The following table holds calculated formation energy and volume per atom for 12 crystals that contain carbon. The calculations used PBEsol and were run in the unnamed plane-wave code.

```
crystal      structure  formation energy (eV/atom)  volume per atom (Å³)
HfNb2CN2          P3m1                      −1.191                  11.0
Si4Ge3Pb4C5         Pm                       0.722                  18.1
SiSn5C6           P31m                       0.602                  14.8
HfSi4CN8            Pm                      −0.724                  10.7
Ge4Sn5C            R3m                       0.342                  25.9
Hf2Ti4C3N3          Cm                      −1.437                  10.4
AgCSN              R3m                       0.276                  21.7
Si9SnC2             Cm                       0.348                  16.4
TiWSiC3           P3m1                       0.139                  11.9
Nb6B3C            Amm2                      −0.609                  12.2
Zr2Si4Ge5C        P3m1                       0.269                  19.3
Si9GeSnC            Cm                       0.214                  19.3
```

Crystals with a higher formation energy tend to have a larger volume per atom as well, though not without exception. SiSn5C6 and Zr2Si4Ge5C depart from this pattern. The formation energy is higher for SiSn5C6 (0.602 eV/atom) than for Zr2Si4Ge5C (0.269 eV/atom), yet the volume per atom of SiSn5C6, at 14.8 Å³, is smaller than the 19.3 Å³ found for Zr2Si4Ge5C. Among the crystals, 3 contain hafnium. Their formation energies average −1.117 eV/atom, those of the others 0.256 eV/atom.